Calculated density, effective hole mass, band gap and volume per atom of crystals that contain boron

The following table gives calculated values of the density, effective hole mass, band gap and volume per atom for 7 crystals that contain boron. All calculations were carried out with PW91 in SIESTA 5.4.2.

| crystal | structure | density (g/cm³) | hole mass (mₑ) | band gap (eV) | volume per atom (Å³) |
|---|---|---|---|---|---|
| InBN2 | R3m | 5.850 | 0.312 | 0.8 | 10.9 |
| LiBO2 | P2_1/c | 2.126 | 2.241 | 5.4 | 9.7 |
| B2PN | P-4m2 | 3.114 | 0.285 | 0.6 | 8.9 |
| Al2In3BN6 | P31m | 5.490 | 0.354 | 0.8 | 12.4 |
| B7Sb4P3 | R3m | 4.913 | 0.267 | 0.4 | 15.8 |
| BPC2 | P222_1 | 3.208 | 0.305 | 0.9 | 8.5 |
| AlInB2N4 | P3m1 | 4.771 | 0.814 | 0.9 | 9.5 |

The largest band gap in the table was that of LiBO2, 5.4 eV, and the smallest was that of B7Sb4P3, 0.4 eV. The effective hole mass and the band gap went largely together: a larger effective hole mass usually came with a larger band gap. One exception was Al2In3BN6: its effective hole mass was larger than that of BPC2 (0.354 mₑ against 0.305 mₑ), yet its band gap, 0.8 eV, was smaller than the 0.9 eV of BPC2.